The table lists formation energy and lattice parameter b for 17 crystals of space group P-1. All values were calculated with PBE in GPAW.

| crystal | formation energy (eV/atom) | b (Å) |
|---|---|---|
| CoCuP4 | -0.2319 | 4.861 |
| HfSiSn2O8 | -2.1389 | 5.022 |
| CoCuAs4 | -0.0674 | 5.168 |
| AgSiF6 | -2.2833 | 5.232 |
| CoCuAs2P2 | -0.1485 | 5.335 |
| Hf2SiGeO8 | -2.6502 | 5.457 |
| BiSbP2O10 | -1.5542 | 5.558 |
| ZnCdPt2F12 | -1.6990 | 5.582 |
| CaZnPt2F12 | -2.0328 | 5.614 |
| AgPbF6 | -1.5923 | 5.716 |
| BiSbAs2O10 | -1.0378 | 5.751 |
| CaFe2O4 | -1.6928 | 5.787 |
| AlCu | -0.2165 | 6.396 |
| TiWMoSnS8 | -0.6710 | 6.758 |
| CsSb2S4 | -0.5462 | 7.040 |
| Al2SiO5 | -2.8491 | 7.228 |
| TiAl12WMo2 | -0.2877 | 7.291 |

The formation energy ranges from -2.8491 eV/atom for Al2SiO5 to -0.0674 eV/atom for CoCuAs4. No consistent trend links the formation energy to the lattice parameter b across these crystals. The 4 crystals that contain silicon have a mean formation energy of -2.4804 eV/atom, the others a mean of -0.9060 eV/atom.